**Change in volume per atom and distance to the site's neighbours, germanium-doped crystals**

The table lists change in volume per atom and distance to the site's neighbours for 7 germanium-doped crystals. All values are calculated with PET-OMat-S+D3(BJ) in UPET.

| crystal | crystal structure | defect | change in volume (%) | mean distance to neighbours (Å) |
|---|---|---|---|---|
| AgBiSCl2 | Cmcm | Ge-doped, cell of 30 atoms | -1.45 | 2.962 |
| Sb2Se3 | Pnma | Ge-doped, cell of 40 atoms | -0.46 | 2.849 |
| Al4Se3S | P3m1 | Ge-doped, cell of 32 atoms | -0.40 | 2.488 |
| Al5SbAs2P2 | Imm2 | Ge-doped, cell of 30 atoms | 1.06 | 2.429 |
| BP | wurtzite | Ge-doped, cell of 36 atoms | 1.07 | 2.040 |
| Si3N4 | P6_3/m | Ge-doped, cell of 28 atoms | 1.51 | 1.826 |
| SiO2 | P3_221 | Ge-doped, cell of 27 atoms | 0.88 | 1.745 |

On the whole, the larger the distance to the site's neighbours, the smaller the change in volume per atom. Ge-doped BP and Ge-doped SiO2 go against this. Ge-doped BP has the larger distance to the site's neighbours (2.040 Å against 1.745 Å) but a larger change in volume per atom (1.07 % against 0.88 %). Of all entries, Ge-doped Si3N4 has the largest change in volume per atom and Ge-doped AgBiSCl2 the smallest change in volume per atom, with 1.51 % and -1.45 %.